### Calculated outward shift of the neighbours and maximum shift of a host atom for point defects in crystals that contain cadmium

This table holds outward shift of the neighbours and maximum shift of a host atom for 12 point defects in crystals that contain cadmium. The values come from SevenNet-0 calculations in SevenNet 0.13.0.

```
crystal	crystal structure	defect	mean outward shift of neighbours (Å)	max. shift of a host atom (Å)
Mg3Zn2CdO6	P3m1	Mg-on-Zn antisite (site 1 of 2), cell of 36 atoms	-0.02	0.039
Cd2SeS	P3m1	Se-on-S antisite (site 2 of 2), cell of 32 atoms	0.08	0.090
In2CdO4	Imma	Cd vacancy, cell of 27 atoms	0.12	0.151
ScAlCdO4	R3m	Cd vacancy, cell of 27 atoms	0.04	0.158
Zn2CdTe3	P3m1	Zn-on-Cd antisite, cell of 24 atoms	-0.13	0.163
ZnAl3GaCdO8	R3m	Zn-on-Al antisite, cell of 28 atoms	0.13	0.176
Mg4ZnCdO6	Pm	Mg vacancy (site 2 of 4), cell of 23 atoms	0.14	0.189
Zn4CdTe5	R3m	Zn vacancy (site 3 of 4), cell of 29 atoms	-0.17	0.275
MgCdI4	–	I vacancy (next to 2 Cd and 1 Mg), sheet, cell of 35 atoms	0.30	0.388
CdF2	–	F vacancy, sheet, cell of 35 atoms	0.33	0.419
MgZn4CdO6	P3m1	Zn vacancy (site 1 of 4), cell of 35 atoms	0.38	0.459
ZnCd3S4	Cm	S-on-Cd antisite (site 2 of 3), cell of 32 atoms	0.17	1.307
```

Maximum shift of a host atom and outward shift of the neighbours mostly rise together here. The Zn vacancy in Zn4CdTe5 runs against this: its maximum shift of a host atom is larger than that of the Cd vacancy in In2CdO4 (0.275 Å against 0.151 Å), but its outward shift of the neighbours is smaller (−0.17 Å against 0.12 Å). The largest outward shift of the neighbours belongs to the Zn vacancy in MgZn4CdO6, the smallest to the Zn vacancy in Zn4CdTe5.